The following table covers 8 point defects in crystals that contain sulfur and gives their maximum gap near the Fermi level, substitution energy and distance to the site's neighbours as calculated with PBEsol in the unnamed code.

```
crystal,crystal structure,defect,max. gap near the Fermi level (eV),substitution energy (eV),mean distance to neighbours (Å)
CdS,zinc blende,"Ca-doped, cell of 32 atoms",1.168,-2.399,2.67
Ga2S3,P6_1,"Al-doped, cell of 30 atoms",1.799,-0.905,2.27
Sn3Se5S,–,"Cl-doped, sheet, cell of 27 atoms",0.795,-0.899,2.79
BeAg2SnS4,I-4,"Ge-doped, cell of 32 atoms",0.949,0.078,2.26
Cu2SiS3,Cc,"B-doped, cell of 36 atoms",1.332,0.755,1.96
In2S3,R-3c,"Bi-doped, cell of 40 atoms",0.619,0.806,2.76
Y2CdS4,spinel,"Tl-doped, cell of 28 atoms",0.216,1.070,2.66
FeAsS,P2_1/c,"Sn-doped, cell of 36 atoms",0.648,1.164,2.49
```

- Crystals with a larger maximum gap near the Fermi level mostly have a lower substitution energy.
- One exception is B-doped Cu2SiS3 compared with Cl-doped Sn3Se5S. Its maximum gap near the Fermi level is larger (1.332 eV against 0.795 eV), while its substitution energy is higher (0.755 eV against -0.899 eV).
- Sn-doped FeAsS tops the table in substitution energy with 1.164 eV. Ca-doped CdS sits at the bottom with -2.399 eV.